### Calculated band gaps of crystals of space group P-6m2 that contain silver

Listed below are 8 crystals of space group P-6m2 that contain silver with their band gaps, calculated in GPAW 26.7.0 at the WC level. Structural relaxation was done in advance, with r2SCAN. The calculations do not determine the mean atomic mass, which the formula gives.

\begin{tabular}{lrr}
\hline
crystal & mean atomic mass (u) & band gap (eV) \\
\hline
InCuAg & 95 & 0.000 \\
InAg9Sn2 & 110 & 0.000 \\
Ba2Ag2CS & 89 & 0.000 \\
Ga2CuAgO4 & 47 & 0.372 \\
CuAgBi2O4 & 82 & 0.395 \\
Al2CuAgO4 & 36 & 1.125 \\
Sc2CuAgO4 & 41 & 1.860 \\
Y2CuAgO4 & 52 & 2.176 \\
\hline
\end{tabular}

The 5 crystals that contain oxygen have a mean band gap of 1.186 eV, the others a mean of 0.000 eV. Across the table, the mean atomic mass mostly decreases as the band gap increases. The tendency does not hold for Y2CuAgO4 compared with Al2CuAgO4. Although the band gap of Y2CuAgO4 is larger, at 2.176 eV against 1.125 eV, its mean atomic mass of 52 u is higher than the 36 u of Al2CuAgO4.